Single layers, with calculated effective electron mass, effective hole mass, band gap and ionisation energy

The following 8 single layers were calculated with PBEsol in SIESTA 5.4.2, and the table reports their effective electron mass, effective hole mass, band gap and ionisation energy.

| crystal | electron mass (mₑ) | hole mass (mₑ) | band gap (eV) | ionisation energy (eV) |
|---|---|---|---|---|
| Bi4Sb2S9 | 0.147 | 1.1 | 0.7 | 5.875 |
| Bi4Sb2Te7S2 | 0.112 | 0.3 | 0.7 | 5.251 |
| Bi4Sb2Te9 | 0.093 | 0.5 | 0.8 | 5.135 |
| ZrTe2I2 | 0.673 | 0.5 | 0.9 | 5.230 |
| Bi4TeS5 | 0.140 | 0.9 | 1.0 | 6.392 |
| PdS2 | 0.912 | 1.5 | 1.3 | 5.596 |
| Mo2TeS3 | 0.604 | 0.7 | 1.6 | 5.384 |
| SbPO4 | 1.201 | 1.1 | 4.0 | 6.600 |

The largest effective electron mass in the table belongs to SbPO4 (1.201 mₑ), and the smallest to Bi4Sb2Te9 (0.093 mₑ). In general, the band gap rises with the effective electron mass, though not in every case. The trend does not hold for Bi4Sb2S9 and Bi4Sb2Te9. Although the effective electron mass of Bi4Sb2S9 is larger (0.147 mₑ compared with 0.093 mₑ), its band gap of 0.7 eV is smaller than the 0.8 eV of Bi4Sb2Te9. A mean effective electron mass of 0.123 mₑ is found for the 4 crystals that contain bismuth, against 0.848 mₑ for all other entries.